Volume per atom, density and band gap of crystals that contain oxygen

The volume per atom, density and band gap of 9 crystals that contain oxygen, calculated at the PBEsol level with the unnamed code, are listed in the table.

| crystal | structure | volume per atom (Å³) | density (g/cm³) | band gap (eV) |
|---|---|---|---|---|
| ZnPbO2 | P2_1/m | 16.5 | 7.644 | 1.66 |
| TeO2 | P2_12_12_1 | 15.1 | 5.834 | 2.91 |
| TaSbO4 | I-4m2 | 14.9 | 6.791 | 0.60 |
| CsKNb2O6 | P4/mmm | 13.2 | 5.701 | 1.39 |
| KScNb2O6 | Amm2 | 12.8 | 4.741 | 0.00 |
| ZnSnO2 | R-3m | 12.4 | 7.230 | 0.00 |
| GeSnO4 | P2_1/m | 12.2 | 5.804 | 1.29 |
| VMn2PO7 | Cm | 11.6 | 3.966 | 0.47 |
| Li2Cu2TeO6 | C2/m | 10.8 | 5.104 | 0.72 |

The volumes per atom range from 10.8 Å³ for Li2Cu2TeO6 to 16.5 Å³ for ZnPbO2. Crystals with a larger volume per atom tend to show a higher density as well. One counterexample is found in TeO2, whose volume per atom is larger than that of ZnSnO2 (15.1 Å³ against 12.4 Å³) while its density is lower (5.834 g/cm³ against 7.230 g/cm³). Density is obtained as the mean atomic mass over the volume per atom, and conversion from u/Å³ to g/cm³ is made with a factor of 1.6605. Band gaps obtained with PBEsol are usually smaller than measured ones.